Films that contain gallium: band gap and electron affinity

Listed here are 12 films that contain gallium with their band gap and electron affinity, all calculated at the r2SCAN level using the unnamed plane-wave code. Before the calculations, the structures were relaxed using PBEsol.

| crystal | crystal structure | film | band gap (eV) | electron affinity (eV) |
|---|---|---|---|---|
| AlGa4P2N3(11-20) | R3m | 3.4 Å | 2.674 | 3.3 |
| ZnGa2S4(101) | I-42m | 9.3 Å | 2.549 | 4.0 |
| Ga3AlN4(010) | Cm | 6.3 Å | 2.479 | 3.6 |
| GaN(10-10) | wurtzite | 13.8 Å | 2.026 | 3.9 |
| Al3Ga2SbAs4(11-20) | R3m | 4.1 Å | 1.926 | 3.7 |
| GaInAs2(11-20) | R3m | 4.2 Å | 1.895 | 3.5 |
| Ga4SbAsP2(11-20) | R3m | 4.0 Å | 1.859 | 3.6 |
| Ga5AsP4(11-20) | R3m | 7.8 Å | 1.396 | 4.1 |
| AlGaIn2As4(010) | Cm | 8.3 Å | 1.379 | 3.9 |
| Ga2AsP(110) | I-42d | 9.8 Å | 1.085 | 4.3 |
| Ga3AlAs4(11-20) | R3m | 6.0 Å | 0.440 | 4.9 |
| GaIn2Sb3(11-20) | P3m1 | 6.8 Å | 0.288 | 4.5 |

On the whole, the band gap is smaller where the electron affinity is larger. One exception is ZnGa2S4(101), whose electron affinity of 4.0 eV is larger than the 3.6 eV of Ga4SbAsP2(11-20), whilst its band gap, 2.549 eV, is larger than 1.859 eV. Of these crystals, AlGa4P2N3(11-20) has the largest band gap, at 2.674 eV, whilst GaIn2Sb3(11-20) has the smallest band gap, at 0.288 eV. Of the crystals listed, 3 contain nitrogen. Their mean band gap is 2.393 eV, compared with 1.424 eV for the rest.